Results for crystals of space group Cm: volume per atom and minimum direct gap

The following table gives the volume per atom and minimum direct gap of 7 crystals of space group Cm, as calculated in CP2K with LDA. The mean atomic mass in the table is not a result of the calculations. It follows directly from the formula. Compared with measurement, LDA generally underestimates volumes by a small amount and so overestimates densities.

| crystal | volume per atom (Å³) | mean atomic mass (u) | minimum direct gap (eV) |
|---|---|---|---|
| YScGa2N4 | 11.16 | 41.2 | 1.4 |
| MgZn3O4 | 11.58 | 35.6 | 1.2 |
| Mg3ZnS4 | 21.46 | 33.3 | 2.7 |
| Sn4Se5S3 | 23.53 | 80.5 | 0.6 |
| Mg3ZnSe4 | 24.85 | 56.8 | 1.9 |
| ScAl3N4 | 11.03 | 22.7 | 4.0 |
| Mg3ZnO4 | 11.68 | 25.3 | 2.4 |

In most cases, a higher mean atomic mass goes together with a smaller minimum direct gap. Comparing Mg3ZnSe4 with MgZn3O4 shows an exception. The mean atomic mass of Mg3ZnSe4 is higher (56.8 u against 35.6 u), while its minimum direct gap is larger (1.9 eV against 1.2 eV). At the upper end of the minimum direct gap values is ScAl3N4, with 4.0 eV. At the lower end is Sn4Se5S3, with 0.6 eV.